The following table gives elastic constant C13, minimum optical phonon frequency, bulk modulus and maximum zone-centre phonon frequency without LO shift for 11 crystals that contain cadmium. Each value is a calculated one. The method is PET-OMat-S, and the program is UPET.

| crystal | structure | C13 (GPa) | min. optical phonon at Γ (cm⁻¹) | bulk modulus (GPa) | max. phonon at Γ, no LO shift (cm⁻¹) |
|---|---|---|---|---|---|
| CdO | wurtzite | 75.26 | 65 | 91.6 | 428.00 |
| CrCdF4 | I4/mcm | 59.91 | 73 | 84.3 | 445.73 |
| Al7Cd | P4/mmm | 54.45 | 90 | 69.9 | 289.02 |
| MgCd2Se2S | P-3m1 | 43.58 | 48 | 65.9 | 270.36 |
| YCd2Si2 | P-3m1 | 41.09 | 74 | 65.6 | 271.53 |
| Cd4HgS5 | R3m | 35.21 | 24 | 52.6 | 280.49 |
| Cd5Hg2TeS6 | R3m | 32.88 | 19 | 47.7 | 279.53 |
| MgZn3Cd3Se7 | R3m | 30.37 | 22 | 47.9 | 300.74 |
| BaCd2P2 | P-3m1 | 29.07 | 66 | 49.7 | 244.62 |
| Li2CdSiGe2 | R3m | 23.72 | 49 | 46.2 | 340.85 |
| K2CdCl4 | I4/mmm | 13.92 | -27 | 20.1 | 233.04 |

There is a trend between the elastic constant C13 and the bulk modulus. Crystals with a higher elastic constant C13 mostly show a higher bulk modulus. Cd5Hg2TeS6 and BaCd2P2 go against this trend. Cd5Hg2TeS6 has the higher elastic constant C13 of the two, 32.88 GPa against 29.07 GPa. Yet its bulk modulus is lower: 47.7 GPa against 49.7 GPa. The elastic constant C13 is highest for CdO, at 75.26 GPa. It is lowest for K2CdCl4, at 13.92 GPa. Imaginary phonon frequencies appear in the table with a minus sign. Their presence means this form of the structure is not stable.